### Point defects in crystals that contain oxygen, with calculated maximum atomic spin moment and gap between filled and empty levels

The table below lists the maximum atomic spin moment and gap between filled and empty levels of 6 point defects in crystals that contain oxygen, all calculated with r2SCAN in VASP 6.6.1. Before these calculations, all structures were relaxed with PBE+D3(BJ).

| crystal | crystal structure | defect | max. spin moment of an atom (μB) | gap between filled and empty levels (eV) |
|---|---|---|---|---|
| CrO3 | Ama2 | Cl-doped, cell of 32 atoms | 1.0 | 1.283 |
| Si3As2O9 | P6_3/m | As vacancy, cell of 27 atoms | 0.8 | 0.703 |
| V2O5 | Pmmn | 12.5% Sn | 0.8 | 1.550 |
| Bi2SeO5 | Aem2 | Sn-doped, cell of 32 atoms | 0.4 | 0.652 |
| Hg2SiO4 | Fddd | Hg vacancy, cell of 27 atoms | 0.4 | 0.044 |
| ZnPb3O4 | P4mm | 8.33% In | 0.3 | 0.656 |

In general, the maximum atomic spin moment rises with the gap between filled and empty levels, though not in every case. A case that does not fit is the comparison of ZnPb3O4 with 8.33% In (gap between filled and empty levels 0.656 eV, maximum atomic spin moment 0.3 μB) with the Hg vacancy in Hg2SiO4 (gap between filled and empty levels 0.044 eV, maximum atomic spin moment 0.4 μB), where the larger gap between filled and empty levels is accompanied by a smaller maximum atomic spin moment.